### Table of elastic constant C44, elastic constant C33 and mean nearest-neighbour distance, crystals of space group I4/mmm

This table holds elastic constant C44, elastic constant C33 and mean nearest-neighbour distance for 9 crystals of space group I4/mmm, all calculated in UPET at the PET-OMat-S level.

```json
[
  {"crystal": "HfTi2CN2", "C44 (GPa)": 149.3, "C33 (GPa)": 575.77, "mean nearest-neighbour distance (Å)": 2.12},
  {"crystal": "TiNb2N3", "C44 (GPa)": 60.4, "C33 (GPa)": 498.14, "mean nearest-neighbour distance (Å)": 2.13},
  {"crystal": "VCo2Si2", "C44 (GPa)": 47.6, "C33 (GPa)": 315.91, "mean nearest-neighbour distance (Å)": 2.32},
  {"crystal": "HfBe12", "C44 (GPa)": 123.6, "C33 (GPa)": 254.52, "mean nearest-neighbour distance (Å)": 2.18},
  {"crystal": "Al3Mo", "C44 (GPa)": 84.3, "C33 (GPa)": 245.54, "mean nearest-neighbour distance (Å)": 2.69},
  {"crystal": "TaNiGe2", "C44 (GPa)": 17.1, "C33 (GPa)": 208.67, "mean nearest-neighbour distance (Å)": 2.69},
  {"crystal": "Al4Co2AgRu", "C44 (GPa)": 104.0, "C33 (GPa)": 202.67, "mean nearest-neighbour distance (Å)": 2.50},
  {"crystal": "GdHf2Ge2", "C44 (GPa)": 49.8, "C33 (GPa)": 181.74, "mean nearest-neighbour distance (Å)": 2.76},
  {"crystal": "CoPd2Si6", "C44 (GPa)": 26.7, "C33 (GPa)": 166.25, "mean nearest-neighbour distance (Å)": 2.41}
]
```

Of all entries, HfTi2CN2 shows the highest elastic constant C33 (575.77 GPa) and CoPd2Si6 the lowest (166.25 GPa). A higher elastic constant C33 generally goes with a smaller mean nearest-neighbour distance, though not in every case. Al3Mo and CoPd2Si6 go against this tendency. Al3Mo has the higher elastic constant C33 (245.54 GPa against 166.25 GPa), yet its mean nearest-neighbour distance is larger: 2.69 Å against 2.41 Å.